Computed distance to the site's neighbours and substitution energy for point defects in crystals that contain selenium

Calculated values of distance to the site's neighbours and substitution energy for 13 point defects in crystals that contain selenium are collected in the table. All calculations used MACE-MPA-0+D3(BJ) and were run in MACE 0.3.16.

| crystal | crystal structure | defect | mean distance to neighbours (Å) | substitution energy (eV) |
|---|---|---|---|---|
| SnSeS | P3m1 | Cl-doped, cell of 27 atoms | 2.7832 | -0.70 |
| In6TeSe3S2 | – | I-doped, sheet, cell of 36 atoms | 3.0018 | 0.10 |
| Ga2In2TeSe3 | P3m1 | Sn-doped, cell of 32 atoms | 2.6967 | 0.45 |
| FeSe2 | Pnnm | Ir-doped, cell of 24 atoms | 2.4579 | 0.49 |
| Al2SeS | R3m | Br-doped, cell of 32 atoms | 2.6094 | 0.53 |
| WMo3Se2S6 | P3m1 | Br-doped, cell of 36 atoms | 2.6200 | 0.60 |
| ZrSnSe2S2 | P3m1 | Sb-doped, cell of 24 atoms | 2.6494 | 0.84 |
| HfSn2SeS5 | P3m1 | Sb-doped, cell of 36 atoms | 2.8962 | 1.37 |
| Mo4Se5S3 | P3m1 | P-doped, cell of 36 atoms | 2.3987 | 1.47 |
| HfSe2 | CdI2 type | Bi-doped, cell of 27 atoms | 3.0162 | 2.28 |
| W4Se7S | P3m1 | Ga-doped, cell of 36 atoms | 2.5413 | 2.42 |
| Hf2SeS3 | P3m1 | As-doped, cell of 24 atoms | 2.6361 | 2.47 |
| CdSe | wurtzite | Sn-doped, cell of 36 atoms | 2.7332 | 2.58 |

The lowest substitution energy, -0.70 eV, belongs to Cl-doped SnSeS, and the highest, 2.58 eV, to Sn-doped CdSe. Between the distance to the site's neighbours and the substitution energy of these crystals there is no clear connection. The defects carry no charge, and their energies assume exchange of atoms with the pure elements.